# A comparison of density, volume per atom and formation energy across crystals of space group P-6m2

Listed below are 8 crystals of space group P-6m2, each with its density, volume per atom and formation energy, all calculated with PBEsol+D3(BJ) as implemented in VASP.

| crystal | density (g/cm³) | volume per atom (Å³) | formation energy (eV/atom) |
|---|---|---|---|
| CdSiN2 | 5.091 | 13.74 | 0.88 |
| ZnSnN2 | 6.204 | 14.19 | 0.63 |
| ZnGeN2 | 5.591 | 12.33 | 0.55 |
| MgSiN2 | 2.661 | 12.54 | 0.31 |
| ZnSiN2 | 4.521 | 11.15 | 0.23 |
| ZnIn2SnO6 | 6.745 | 12.55 | −1.54 |
| ZnIn2GeO6 | 6.508 | 11.83 | −1.56 |
| ZnIn2SiO6 | 6.112 | 11.39 | −1.80 |

Of the crystals listed, ZnSnN2 has the largest volume per atom, at 14.19 Å³, and ZnSiN2 the smallest volume per atom, at 11.15 Å³. As a rule, though with some exceptions, the crystals with a larger volume per atom are also those with a higher formation energy.

ZnIn2SnO6 departs from this tendency. Its volume per atom is larger than that of ZnGeN2 (12.55 Å³ against 12.33 Å³), yet its formation energy is lower (−1.54 eV/atom against 0.55 eV/atom). In the series ZnIn2SiO6 11.39 Å³, ZnIn2GeO6 11.83 Å³, ZnIn2SnO6 12.55 Å³, a single element is replaced by the next one down its group, and the volume per atom rises at each step.